For 6 crystals of space group I4/mmm we compute the minimum optical phonon frequency, birefringence and density with PBEsol, using Quantum ESPRESSO 7.5, and collect the results in the table below. The column of mean atomic masses follows from the formulas and owes nothing to the calculations.

```
crystal  min. optical phonon at Γ (cm⁻¹)  birefringence, extraordinary less ordinary index  density (g/cm³)  mean atomic mass (u)
CaC2                                 234                                            0.2781             2.30                 21.37
Li2GeN2                              167                                            0.4844             2.65                 22.90
Na3Cl2F                             −102                                           −0.0195             2.28                 26.48
SrC2                                 195                                            0.1999             3.35                 37.21
K2PtH4                                95                                           −0.0642             3.74                 39.62
BaC2                                 156                                            0.1424             4.00                 53.78
```

Crystals with a higher minimum optical phonon frequency mostly have a higher birefringence as well. Compare CaC2 with Li2GeN2. The minimum optical phonon frequency of CaC2 is higher (234 cm⁻¹ against 167 cm⁻¹), while its birefringence is lower (0.2781 against 0.4844). In the series CaC2 0.2781, SrC2 0.1999, BaC2 0.1424, one element descends its group and the birefringence declines with every substitution.

A minus sign in front of a phonon frequency marks it as imaginary. The structure that yields it does not remain stable in this form.